## Crystals that contain oxygen and their volume per atom and band gap

The numbers below are calculated, not measured. They give volume per atom and band gap for 10 crystals that contain oxygen, from r2SCAN+rVV10+SOC runs in the unnamed code. The mean atomic mass follows from the formula alone. The calculations don't give it.

| crystal | structure | volume per atom (Å³) | band gap (eV) | mean atomic mass (u) |
|---|---|---|---|---|
| WO2 | P6_3/mmc | 11.3 | 1.18 | 72 |
| Ta2O5 | C2/c | 11.8 | 3.67 | 63 |
| PbSb2O6 | P-31m | 14.5 | 2.42 | 61 |
| PbTiO3 | P4mm | 12.7 | 2.02 | 61 |
| BaTiO3 | P4mm | 12.8 | 2.23 | 47 |
| CaSnO3 | R-3 | 13.2 | 3.79 | 41 |
| SrTiO3 | P4mm | 11.8 | 2.26 | 37 |
| TiGeO3 | P4mm | 12.3 | 1.88 | 34 |
| H2C6S2I2O | P-1 | 16.6 | 0.00 | 31 |
| CaTiO3 | P4mm | 11.6 | 2.57 | 27 |

There is no clear trend between volume per atom and band gap in these crystals. The series CaTiO3 2.57 eV, SrTiO3 2.26 eV, BaTiO3 2.23 eV changes just one element, down a group. The band gap drops each time. H2C6S2I2O has the smallest band gap here, 0.00 eV. At the other end is CaSnO3, with 3.79 eV.